Calculated values of mean nearest-neighbour distance and density for crystals that contain selenium

This table holds calculated values, not measured ones: the mean nearest-neighbour distance and density of 9 crystals that contain selenium, obtained with SOGGA in VASP 6.6.1. Unlike the other columns, the mean atomic mass follows from the formula alone.

```
crystal             mean nearest-neighbour distance (Å)  density (g/cm³)  mean atomic mass (u)
BeSe (zinc blende)                                2.217             4.35                 43.99
MgBeSe2 (P-4m2)                                   2.333             3.77                 47.81
MgSe (zinc blende)                                2.566             3.30                 51.64
AlInSe2 (P4/mmm)                                  2.790             5.67                 74.94
InCuSe2 (I-42d)                                   2.441             5.86                 84.08
In2CuAgSe4 (I-4)                                  2.467             5.87                 89.62
CdSe (zinc blende)                                2.628             5.69                 95.69
Hg3Se2S (P3m1)                                    2.601             7.98                131.96
Pb3Te2Se (P-3m1)                                  3.124             8.49                159.30
```

A higher mean atomic mass usually goes with a higher density here. Compare MgSe with BeSe. Although MgSe has the higher mean atomic mass, 51.64 u against 43.99 u, its density of 3.30 g/cm³ is lower than that of BeSe, 4.35 g/cm³. Although the atoms of MgSe are heavier than those of BeSe, MgSe is less dense. This follows from its larger volume per atom: 25.998 Å³, compared with 16.777 Å³.